Crystals of space group Pna2_1: minimum direct gap and static permittivity

Minimum direct gap and static permittivity of 6 crystals of space group Pna2_1, from PBEsol calculations in Quantum ESPRESSO 7.5.

```
crystal  minimum direct gap (eV)  static relative permittivity
MgSiAs2                    1.529                          12.4
ZnSiN2                     3.624                           9.7
LiInSe2                    1.646                           8.8
MgSiN2                     4.484                           8.8
BeSiN2                     5.112                           8.7
SiO2                       5.707                           4.0
```

SiO2 tops the table in minimum direct gap with 5.707 eV, and MgSiAs2 comes last with 1.529 eV. Where minimum direct gap is larger, static permittivity is mostly lower. Against the trend, ZnSiN2 has a larger minimum direct gap than LiInSe2, 3.624 eV against 1.646 eV, while its static permittivity of 9.7 is higher than the 8.8 of LiInSe2.